## Calculated elastic constants C13 for crystals of three elements

For 8 crystals of three elements we have calculated the elastic constants C13 with PET-OMat-S+D3(BJ), using UPET 0.3.1, and the results are collected in the following table. Unlike the other columns, the mean atomic mass is not calculated but simply read off from the formula.

\begin{tabular}{lrr}
\hline
crystal & C13 (GPa) & mean atomic mass (u) \\
\hline
HfSiC2 (P-4m2) & 131.3 & 57.65 \\
Al2GaP3 (P3m1) & 43.6 & 36.10 \\
Zn5Te3Se2 (I-4m2) & 43.2 & 86.76 \\
Y2SeS2 (P-3m1) & 15.9 & 64.18 \\
GaIn3Te4 (P3m1) & 13.0 & 115.57 \\
ZnHgI4 (P-4m2) & 10.2 & 128.93 \\
Ga4Se3S (P3m1) & 8.9 & 68.48 \\
CsHgSb (P6\_3/mmc) & 8.4 & 151.75 \\
\hline
\end{tabular}

We can see a general tendency here: where the elastic constant C13 is higher, the mean atomic mass is mostly lower. Looking closely, GaIn3Te4 and Ga4Se3S do not fit the pattern. The elastic constant C13 is 13.0 GPa for GaIn3Te4 and 8.9 GPa for Ga4Se3S, while the mean atomic mass is 115.57 u for GaIn3Te4 and 68.48 u for Ga4Se3S, so the mean atomic mass of GaIn3Te4 is higher. The crystals Al2GaP3 and Zn5Te3Se2 have nearly the same elastic constant C13, 43.6 GPa and 43.2 GPa, yet their mean atomic mass differs clearly, at 36.10 u for Al2GaP3 and 86.76 u for Zn5Te3Se2.